## Table of maximum atomic spin moment and substitution energy for vanadium-doped crystals

We look at 10 vanadium-doped crystals in this table. The maximum atomic spin moment and substitution energy were calculated with r2SCAN, using GPAW.

```
crystal	crystal structure	defect	max. spin moment of an atom (μB)	substitution energy (eV)
ZrHf3O8	I-42m	V-doped, cell of 24 atoms	0.95	4.05
Al2O3	R-3c	V-doped, cell of 40 atoms	1.79	2.17
SiC	wurtzite	V-doped, cell of 36 atoms	0.95	2.06
ZnCd3Se4	P-43m	V-doped, cell of 32 atoms	2.36	0.86
ZrSiC2	P3m1	V-doped, cell of 32 atoms	0.11	0.53
CdTe	P3_121	V-doped, cell of 24 atoms	2.54	0.42
HgTe	P3_221	V-doped, cell of 24 atoms	2.48	-0.20
NbSi3C4	P3m1	V-doped, cell of 32 atoms	0.71	-0.52
ZnGeN2	Pna2_1	V-doped, cell of 32 atoms	0.94	-1.12
Cu2ZnSnS4	I-4	V-doped, cell of 32 atoms	1.44	-1.24
```

The maximum atomic spin moment and the substitution energy do not follow each other in any clear way in this set. All defects here are neutral, and their energies refer to atoms exchanged with the pure elements.